This table collects calculated minimum direct gap and electron affinity for 10 sheets that contain selenium. The calculations were carried out in Quantum ESPRESSO with LDA. The crystal structures had already been relaxed with r2SCAN+D3(BJ) before these calculations were done.

```
crystal           form  minimum direct gap (eV)  electron affinity (eV)
ZrSn3Se8      2 layers                      0.2                    6.05
ZrSe3         2 layers                      0.5                    5.15
BiSbSe3   single layer                      1.0                    5.28
NbSeSBr2      2 layers                      1.0                    4.65
MoTeSe        4 layers                      1.2                    4.69
MoSe2         2 layers                      1.4                    4.21
WSe2          2 layers                      1.5                    3.94
MoSeS     single layer                      1.6                    4.27
WMoSe2S2  single layer                      1.6                    4.15
AlSe      single layer                      2.4                    3.82
```

Broadly speaking, the electron affinity falls as the minimum direct gap rises, though there are some exceptions. MoSeS goes against this. Its minimum direct gap is larger than that of WSe2 (1.6 eV against 1.5 eV), yet its electron affinity is larger (4.27 eV against 3.94 eV). AlSe comes out with the largest minimum direct gap in the table, 2.4 eV, whilst ZrSn3Se8 has the smallest minimum direct gap, 0.2 eV.